### Minimum optical phonon frequency, maximum zone-centre phonon frequency without LO shift and mean nearest-neighbour distance for a set of crystals of two elements

The minimum optical phonon frequency, maximum zone-centre phonon frequency without LO shift and mean nearest-neighbour distance in this table were calculated for 11 crystals of two elements with EAM. The calculations were run in LAMMPS.

\begin{tabular}{lrrrr}
\hline
crystal & structure & min. optical phonon at Γ (cm⁻¹) & max. phonon at Γ, no LO shift (cm⁻¹) & mean nearest-neighbour distance (Å) \\
\hline
Fe2Ni5 & C2/m & 158.19 & 439 & 2.43 \\
AlAg & P2\_13 & 38.32 & 263 & 2.70 \\
Co3Cu5 & P2/m & 84.14 & 298 & 2.52 \\
Ta2W & CdI2 type & 98.49 & 170 & 2.78 \\
FeNi7 & C2/m & 131.18 & 318 & 2.49 \\
Ni2Pd & P-6m2 & 45.70 & 282 & 2.55 \\
Pd5Pt3 & R-3m & 78.68 & 229 & 2.74 \\
CuAg3 & I4/mmm & 113.03 & 187 & 2.83 \\
FeCo7 & Cmm2 & 121.63 & 317 & 2.50 \\
TiW2 & Fmmm & 100.29 & 266 & 2.73 \\
Fe3Pd & Cu3Au type & 149.42 & 246 & 2.62 \\
\hline
\end{tabular}

The mean nearest-neighbour distance is largest for CuAg3 and smallest for Fe2Ni5, with values of 2.83 Å and 2.43 Å. In general, the maximum zone-centre phonon frequency without LO shift tends to be lower where the mean nearest-neighbour distance is larger, though not in every case. Not every pair follows the pattern. For TiW2 and Fe3Pd, the mean nearest-neighbour distances are 2.73 Å and 2.62 Å, so TiW2 has the larger mean nearest-neighbour distance, yet the maximum zone-centre phonon frequencies without LO shift are 266 cm⁻¹ and 246 cm⁻¹, and the maximum zone-centre phonon frequency without LO shift of TiW2 is the higher one.